**Point defects in crystals that contain carbon: calculated change in volume per atom and distance to the site's neighbours**

The following table gives change in volume per atom and distance to the site's neighbours for 13 point defects in crystals that contain carbon. The values were obtained with CHGNet 0.3.0, as implemented in the chgnet package.

```
crystal	crystal structure	defect	change in volume (%)	mean distance to neighbours (Å)
TiTaC2	R-3m	25% S	11.213	2.633
Ta3CN2	Amm2	16.7% Bi	5.643	2.463
HfSiC2	P3m1	16.7% P	9.630	2.366
Ti4C3N	Pm-3m	F-doped, cell of 32 atoms	1.487	2.310
Nb4CN3	Cmmm	8.33% B	0.591	2.293
HfTiCN	R-3m	12.5% B	0.739	2.279
Si2GeC	Pmn2_1	12.5% P	3.704	2.254
TaC	rock salt	W-doped, cell of 32 atoms	-0.400	2.236
Si5SnC6	P3m1	P-doped, cell of 36 atoms	3.262	2.198
HfTiC2	P4/mmm	12.5% Mn	-0.901	2.165
NbGeC2	P3m1	25% Ta	-0.214	2.097
Si3SnC4	R3m	B-doped, −0.5% biaxial strain in the (111) plane, cell of 32 atoms	0.334	2.018
SiC	zinc blende	3.7% V	0.343	1.932
```

Of the crystals listed, TiTaC2 with 25% S has the largest distance to the site's neighbours (2.633 Å) and SiC with 3.7% V the smallest (1.932 Å). As a tendency, the distance to the site's neighbours is larger for the crystals with a larger change in volume per atom.

P-doped Si5SnC6 and Nb4CN3 with 8.33% B run against this tendency. The change in volume per atom is 3.262 % for P-doped Si5SnC6 and 0.591 % for Nb4CN3 with 8.33% B, but the distance to the site's neighbours of P-doped Si5SnC6, 2.198 Å, is smaller than that of Nb4CN3 with 8.33% B, 2.293 Å. Of the crystals in the table, 3 contain tantalum. Their mean distance to the site's neighbours is 2.444 Å, while the others average 2.191 Å.